Below are 11 films with (110) faces with their density of states near the Fermi level and work function. All values were calculated with PW91 using VASP 6.6.1. Structures come from an earlier relaxation with PBE.

| crystal | crystal structure | film | DOS within 0.2 eV of the Fermi level (states/eV per atom) | work function (eV) |
|---|---|---|---|---|
| AgSe(110) | zinc blende | 14.8 Å | 0.964 | 5.834 |
| AuPt(110) | – | 12 Å, Au at the surface | 0.934 | 5.562 |
| CoN(110) | zinc blende | 7.5 Å | 0.766 | 5.235 |
| CrAu4(110) | I4/m | 13.8 Å | 0.485 | 4.974 |
| AlNi(110) | CsCl type | 10.2 Å | 0.502 | 4.798 |
| VCo2Si(110) | Heusler | 8.0 Å | 0.847 | 4.683 |
| Mo(110) | bcc | 15.6 Å | 0.806 | 4.568 |
| LiInO(110) | P4/mmm | 8.6 Å | 0.163 | 4.177 |
| NbC(110) | zinc blende | 8.6 Å | 0.402 | 4.000 |
| TiSi2(110) | Cmcm | 10.3 Å | 0.463 | 3.401 |
| ZrTaC2(110) | P4/mmm | 6.9 Å | 0.289 | 3.349 |

Of all the entries, AgSe(110) has the highest density of states near the Fermi level, at 0.964 states/eV per atom. The lowest density of states near the Fermi level, 0.163 states/eV per atom, is found for LiInO(110). Where the density of states near the Fermi level is higher, the work function is mostly larger too. For Mo(110) and CrAu4(110) the order is different: Mo(110) has the higher density of states near the Fermi level (0.806 states/eV per atom versus 0.485 states/eV per atom), while its work function (4.568 eV) is smaller than that of CrAu4(110) (4.974 eV). VCo2Si(110) and CoN(110) also run against the tendency. The density of states near the Fermi level of VCo2Si(110) is higher (0.847 states/eV per atom versus 0.766 states/eV per atom), but its work function is smaller than that of CoN(110) (4.683 eV versus 5.235 eV).